Computed band gap, lattice parameter c, volume per atom and formation energy for a set of crystals of space group I4/m that contain oxygen

Calculated values (AM05, SIESTA 5.4.2) of the band gap, lattice parameter c, volume per atom and formation energy for 7 crystals of space group I4/m that contain oxygen follow.

| crystal | band gap (eV) | c (Å) | volume per atom (Å³) | formation energy (eV/atom) |
|---|---|---|---|---|
| Sr2ZrSnS2O4 | 2.227 | 10.11 | 17.01 | -2.2370 |
| Sr2ZrHfS2O4 | 2.297 | 10.12 | 16.96 | -2.8058 |
| Sr2ZrNbS2O4 | 0.000 | 9.95 | 16.51 | -2.5675 |
| Sr2HfPbO6 | 2.042 | 8.45 | 14.23 | -2.5986 |
| Sr2ZrNbO6 | 0.000 | 8.21 | 13.38 | -3.2370 |
| Sr2HfRuO6 | 0.000 | 8.05 | 12.77 | -2.6947 |
| Sr2TiNbO6 | 0.000 | 7.94 | 12.45 | -3.1640 |

Of all entries, Sr2ZrSnS2O4 has the largest volume per atom, at 17.01 Å³, and Sr2TiNbO6 the smallest, at 12.45 Å³. As a rule, a larger volume per atom goes with a larger lattice parameter c, though not in every case. Compare Sr2ZrSnS2O4 with Sr2ZrHfS2O4: volume per atom 17.01 Å³ against 16.96 Å³, lattice parameter c 10.11 Å against 10.12 Å. The volume per atom of Sr2ZrSnS2O4 is larger, yet its lattice parameter c is smaller. For the 3 crystals that contain sulfur, the mean volume per atom is 16.83 Å³, against 13.21 Å³ for the others.